Computed values of densities of states near the Fermi level for crystals that contain iodine

The densities of states near the Fermi level of 11 crystals that contain iodine were obtained from LDA calculations run in FLEUR MaX-R8.1, and the results are tabulated here. The geometries used here came from an earlier relaxation with PBE+D3(BJ). The mean atomic mass in the table was not a result of the calculations but followed from the formula. These calculations did not establish that all of the crystals can be made. Some of them have been described only on paper.

```
crystal            mean atomic mass (u)  DOS within 0.2 eV of the Fermi level (states/eV per atom)
LaCeTeI2 (R3m)                      132                                                       1.97
OsI2Br2 (Cmmm)                      121                                                       1.04
OsI2Cl2 (Cmmm)                      103                                                       0.87
NbBi2SbI2 (P-6m2)                   148                                                       0.72
TaBi2SbI2 (P-6m2)                   162                                                       0.71
BiI2 (I4/mmm)                       154                                                       0.58
TaAsI (P-6m2)                       128                                                       0.54
WPI (P-6m2)                         114                                                       0.54
GaSbI (P-3m1)                       106                                                       0.40
MoAsI (R3m)                          99                                                       0.24
Hg2AsI (R3m)                        151                                                       0.10
```

No clear relation between the mean atomic mass and the density of states near the Fermi level was seen in this table. The highest density of states near the Fermi level in the table, 1.97 states/eV per atom, was found for LaCeTeI2. The lowest, 0.10 states/eV per atom, was found for Hg2AsI.